We calculated elastic constant C44, Young's modulus and density of states near the Fermi level for 11 crystals of four elements with PBEsol, running Quantum ESPRESSO 7.5. The values follow.

```
crystal              C44 (GPa)  Young's modulus (GPa)  DOS within 0.2 eV of the Fermi level (states/eV per atom)
Ba2PdWO6 (Fm-3m)            53                  49.43                                                      0.310
AlB2AsP2 (P3m1)             31                 129.34                                                      0.229
Sc3Al3Ga2Ni (P-62m)        103                 190.08                                                      0.304
BaSrNb2O6 (Fm-3m)           72                 236.96                                                      0.250
Al3CoNiRu (P4mm)           128                 277.82                                                      0.397
TaNbRuW (F-43m)            104                 314.99                                                      0.567
Zr2TiNbN4 (P4/mmm)         133                 421.39                                                      0.399
TiTa2CN2 (P-6m2)           136                 460.68                                                      0.685
Ti2MoCN2 (I4/mmm)          145                 469.76                                                      0.427
HfTi2CN2 (I4/mmm)          178                 478.31                                                      0.365
Ta2NbCN2 (P-6m2)           195                 538.46                                                      0.395
```

Crystals with a higher elastic constant C44 mostly have a higher Young's modulus as well. The tendency fails for Ba2PdWO6 and AlB2AsP2: elastic constant C44 53 GPa against 31 GPa, Young's modulus 49.43 GPa against 129.34 GPa. The crystal with the higher elastic constant C44, Ba2PdWO6, has the lower Young's modulus. The Young's modulus averages 473.72 GPa among the 5 crystals that contain nitrogen and 199.77 GPa among the rest.